Calculated band gap, volume per atom and density of crystals of three elements

The table below lists the band gap, volume per atom and density of 17 crystals of three elements, all calculated with r2SCAN in VASP.

| crystal | structure | band gap (eV) | volume per atom (Å³) | density (g/cm³) |
|---|---|---|---|---|
| YNbO4 | P2_1 | 3.14 | 12.0 | 5.676 |
| Li6VBr8 | Fm-3m | 2.39 | 21.6 | 3.745 |
| Al3Ga2P5 | Cm | 1.91 | 20.4 | 3.056 |
| Al3InS6 | Cm | 1.82 | 20.2 | 3.193 |
| BiCl2F | P4/mmm | 1.73 | 32.9 | 3.773 |
| SnPb3Te4 | P4/mmm | 0.59 | 34.3 | 7.576 |
| InAu4Ge | R3 | 0.00 | 19.2 | 14.041 |
| MnAlRe | I4mm | 0.00 | 12.8 | 11.624 |
| FeNi2Pd | P4/mmm | 0.00 | 12.1 | 9.588 |
| ZrNb5C6 | C2/m | 0.00 | 11.5 | 7.545 |
| HfTi5Si6 | Pmmm | 0.00 | 14.9 | 5.440 |
| Ta2Co9Mo | R3m | 0.00 | 11.5 | 11.889 |
| TaNbC2 | P-3m1 | 0.00 | 13.1 | 9.416 |
| TaV2N3 | P-6m2 | 0.00 | 9.4 | 9.591 |
| NbSiC2 | R3m | 0.00 | 12.3 | 4.897 |
| TaNb3C4 | C2/m | 0.00 | 11.2 | 9.389 |
| ZrRuN2 | P-6m2 | 0.00 | 11.1 | 8.257 |

There is a rough trend that the density is lower where the band gap is larger. SnPb3Te4 and NbSiC2 go the other way. Although the band gap of SnPb3Te4 (0.59 eV) is larger than that of NbSiC2 (0.00 eV), the density of SnPb3Te4 (7.576 g/cm³) is higher than that of NbSiC2 (4.897 g/cm³). In terms of density, Al3Ga2P5 sits at the low end with 3.056 g/cm³ and InAu4Ge at the high end with 14.041 g/cm³. The mean density is 10.071 g/cm³ for the 4 crystals that contain tantalum and 6.801 g/cm³ for all other crystals in the table.